### Table of band gaps for crystals of space group R-3m

None of the values in this table are measured. The band gaps of these 7 crystals of space group R-3m come from LDA calculations carried out in VASP. Keep in mind that the structures were not relaxed with the same method: the relaxation was done with PBE+D3(BJ). The mean atomic mass follows from the formula of each crystal and was not calculated.

```
crystal    mean atomic mass (u)  band gap (eV)
Ta2Mo2O11                 48.65            2.5
Nb2Mo2O11                 36.91            2.1
Y2Se3                     82.95            1.4
V2Mo2O11                  31.32            0.7
Sb8Te9                   124.85            0.0
Mo4Te3                   109.51            0.0
Bi2Se2S                  121.59            0.0
```

Consider V2Mo2O11 0.7 eV, Nb2Mo2O11 2.1 eV, Ta2Mo2O11 2.5 eV. One element is replaced by the next one down its group each time, and each time the band gap goes up. Compare mean atomic mass and band gap and you find that the higher the mean atomic mass, the smaller the band gap, in most but not all cases. A counterexample is Ta2Mo2O11, which has a higher mean atomic mass than V2Mo2O11 (48.65 u against 31.32 u) and still a band gap that is larger (2.5 eV against 0.7 eV). The 3 crystals that contain oxygen have a mean band gap of 1.8 eV. For the others the mean is 0.3 eV.